I've put the maximum zone-centre phonon frequency without LO shift, mean nearest-neighbour distance and minimum optical phonon frequency of 11 crystals of space group R3m into the table below. The figures come from PET-MAD-S 1.6 calculations run in UPET. The mean atomic mass follows from the formula alone and needs no calculation of this kind.

| crystal | max. phonon at Γ, no LO shift (cm⁻¹) | mean atomic mass (u) | mean nearest-neighbour distance (Å) | min. optical phonon at Γ (cm⁻¹) |
|---|---|---|---|---|
| Si4GeSnN8 | 922.07 | 29.7 | 1.8643 | 185.8 |
| Si4GeC5 | 905.78 | 24.5 | 1.8909 | 133.7 |
| Si4SnC5 | 930.17 | 29.1 | 1.9008 | 102.5 |
| Si4PbC5 | 890.37 | 38.0 | 1.9092 | 81.9 |
| ZnAlInO4 | 775.40 | 38.7 | 1.9464 | 77.9 |
| AlBP2 | 711.67 | 24.9 | 2.0802 | 143.4 |
| Li4CuAgP2 | 450.87 | 32.6 | 2.5123 | 64.2 |
| Ti2Pt2SiGe | 328.70 | 97.8 | 2.5357 | 82.9 |
| ZnCdTeSe | 202.61 | 96.1 | 2.5563 | 40.6 |
| BaHfSiCl | 301.28 | 94.8 | 2.8669 | 60.9 |
| Pb5Te2Se2S | 204.98 | 148.1 | 3.1106 | 26.7 |

In most cases a larger mean nearest-neighbour distance goes with a lower maximum zone-centre phonon frequency without LO shift, although there are exceptions. The trend breaks down for Si4SnC5 and Si4GeSnN8. Although Si4SnC5 has the larger mean nearest-neighbour distance of the two (1.9008 Å and 1.8643 Å), its maximum zone-centre phonon frequency without LO shift is higher than that of Si4GeSnN8 (930.17 cm⁻¹ and 922.07 cm⁻¹). If you take the 3 crystals that contain carbon, their mean maximum zone-centre phonon frequency without LO shift comes to 908.77 cm⁻¹, against 487.20 cm⁻¹ for the remainder. The series Si4GeC5 905.78 cm⁻¹, Si4SnC5 930.17 cm⁻¹, Si4PbC5 890.37 cm⁻¹ shows no consistent trend in maximum zone-centre phonon frequency without LO shift down the group. The maximum zone-centre phonon frequency without LO shift is highest for Si4SnC5, at 930.17 cm⁻¹, and lowest for ZnCdTeSe, at 202.61 cm⁻¹.